The table lists surface energy, work function and density of states near the Fermi level for 11 films that contain germanium, all calculated with PBEsol in VASP.

| crystal | crystal structure | film | surface energy (J/m²) | work function (eV) | DOS within 0.2 eV of the Fermi level (states/eV per atom) |
|---|---|---|---|---|---|
| Si3Ge5C2(11-20) | R3m | 5.4 Å | 0.7 | 4.73 | 0.39 |
| Ge3C(100) | P-4m2 | 9.1 Å | 0.9 | 4.61 | 0.22 |
| SiGeC(11-20) | P3m1 | 8.3 Å | 1.1 | 4.58 | 0.26 |
| SrNi2Ge2(100) | I4/mmm | 8.3 Å | 1.2 | 3.95 | 0.56 |
| PtGe2(001) | Pnnm | 7.3 Å | 1.2 | 4.67 | 0.53 |
| HfNiSiGe(100) | Pmn2_1 | 5.8 Å | 1.5 | 4.30 | 0.59 |
| TiGe2(100) | Fddd | 11.2 Å | 1.8 | 4.09 | 0.64 |
| TiTaSi2Ge2(100) | C2 | 6.4 Å | 2.0 | 4.30 | 0.55 |
| TiVSi3Ge(100) | C2 | 6.2 Å | 2.0 | 4.34 | 0.69 |
| MoSiGe(110) | C2/m | 12.0 Å | 2.1 | 4.96 | 0.50 |
| Hf2Ge(101) | I4/mcm | 10.2 Å | 2.2 | 3.60 | 0.66 |

The surface energy is highest for Hf2Ge(101) (2.2 J/m²) and lowest for Si3Ge5C2(11-20) (0.7 J/m²). The density of states near the Fermi level and the surface energy tend to rise together: a crystal whose density of states near the Fermi level is higher usually has a higher surface energy. Compare HfNiSiGe(100) with MoSiGe(110): HfNiSiGe(100) has the higher density of states near the Fermi level, 0.59 states/eV per atom against 0.50 states/eV per atom, and still its surface energy (1.5 J/m²) is lower than that of MoSiGe(110) (2.1 J/m²). A mean surface energy of 0.9 J/m² belongs to the 3 crystals that contain carbon. For the remaining crystals it is 1.8 J/m². For SrNi2Ge2(100) and TiTaSi2Ge2(100), similar values of density of states near the Fermi level, 0.56 states/eV per atom and 0.55 states/eV per atom, come with distinct values of surface energy, 1.2 J/m² and 2.0 J/m².